**Results for point defects in crystals that contain aluminium: defect formation energy, outward shift of the neighbours and maximum shift of a host atom**

The table lists defect formation energy, outward shift of the neighbours and maximum shift of a host atom for 11 point defects in crystals that contain aluminium, calculated with MACE-MPA-0 in MACE.

<table>
<tr><th>crystal</th><th>crystal structure</th><th>defect</th><th>defect formation energy (eV)</th><th>mean outward shift of neighbours (Å)</th><th>max. shift of a host atom (Å)</th></tr>
<tr><td>Al2SiO5</td><td>Pnma</td><td>Al vacancy (4-fold site), cell of 31 atoms</td><td>12.68</td><td>0.1</td><td>0.1</td></tr>
<tr><td>AlGaO3</td><td>Cm</td><td>Al vacancy (6-fold site), cell of 29 atoms</td><td>12.57</td><td>0.2</td><td>0.4</td></tr>
<tr><td>LaAl2BiO6</td><td>I-42m</td><td>La vacancy, cell of 39 atoms</td><td>10.54</td><td>0.1</td><td>0.2</td></tr>
<tr><td>GaAlAs2</td><td>R3m</td><td>As vacancy (next to 3 Al and 1 Ga), cell of 63 atoms</td><td>3.12</td><td>-0.4</td><td>0.5</td></tr>
<tr><td>TaAl</td><td>R-3m</td><td>Ta vacancy, cell of 31 atoms</td><td>2.01</td><td>0.0</td><td>0.0</td></tr>
<tr><td>AlGa2InP4</td><td>Amm2</td><td>P-on-In antisite, cell of 32 atoms</td><td>1.56</td><td>-0.2</td><td>0.3</td></tr>
<tr><td>AlGa4InSb6</td><td>P3m1</td><td>Ga vacancy (site 1 of 4), cell of 35 atoms</td><td>1.52</td><td>-0.2</td><td>0.3</td></tr>
<tr><td>Al3In2Sb5</td><td>R3m</td><td>Al vacancy (site 3 of 3), cell of 29 atoms</td><td>1.44</td><td>-0.2</td><td>0.4</td></tr>
<tr><td>Al3InSb2P2</td><td>Cm</td><td>In-on-Al antisite (site 1 of 3), cell of 32 atoms</td><td>0.55</td><td>0.1</td><td>0.2</td></tr>
<tr><td>TiNbAl5Cu</td><td>P4/mmm</td><td>Nb-on-Ti antisite, cell of 32 atoms</td><td>0.07</td><td>0.0</td><td>0.0</td></tr>
<tr><td>Al2In2PN3</td><td>Pm</td><td>N vacancy (site 1 of 3), −2.4% biaxial strain in the (001) plane, cell of 31 atoms</td><td>-0.68</td><td>0.3</td><td>2.9</td></tr>
</table>

Across these crystals, the defect formation energy says little about the maximum shift of a host atom. With 12.68 eV, the Al vacancy in Al2SiO5 tops the table in defect formation energy. At the bottom is the N vacancy in Al2In2PN3, with -0.68 eV. The 3 crystals that contain oxygen have a mean defect formation energy of 11.93 eV, the others one of 1.20 eV. Defect energies are for neutral defects, with atoms exchanged with the pure elements.